The net spin moment per atom and work function shown below for 7 films that contain iron were calculated with r2SCAN, with every run done in VASP. Before these calculations, all structures were relaxed with a different method, PBEsol.

| crystal | crystal structure | film | net moment per atom (μB) | work function (eV) |
|---|---|---|---|---|
| Fe3Pt(111) | Cu3Au type | 4.2 Å | 2.4 | 4.883 |
| FeNi3(100) | Pmmn | 8.0 Å | 1.3 | 5.047 |
| FeB4(010) | Pnnm | 5.3 Å | 0.2 | 5.947 |
| FePd3(111) | Cu3Au type | 11.0 Å | 1.1 | 4.953 |
| Fe3Ni2(0001) | R-3m | 8.1 Å | 2.1 | 3.659 |
| MgFeF4(100) | Cmmm | 10.0 Å | 0.7 | 5.065 |
| FeNi(100) | P4/nmm | 4.9 Å | 1.9 | 4.297 |

The largest net spin moment per atom in the table, 2.4 μB, is found for Fe3Pt(111). At the other end, FeB4(010) has the smallest net spin moment per atom, 0.2 μB. Where the net spin moment per atom is larger, the work function is usually smaller. The rule does not hold for every pair. Although Fe3Pt(111) has the larger net spin moment per atom (2.4 μB, compared with 2.1 μB for Fe3Ni2(0001)), its work function of 4.883 eV is larger than the 3.659 eV of Fe3Ni2(0001). Mean net spin moment per atom: 1.8 μB for the 3 crystals that contain nickel, 1.1 μB for all others.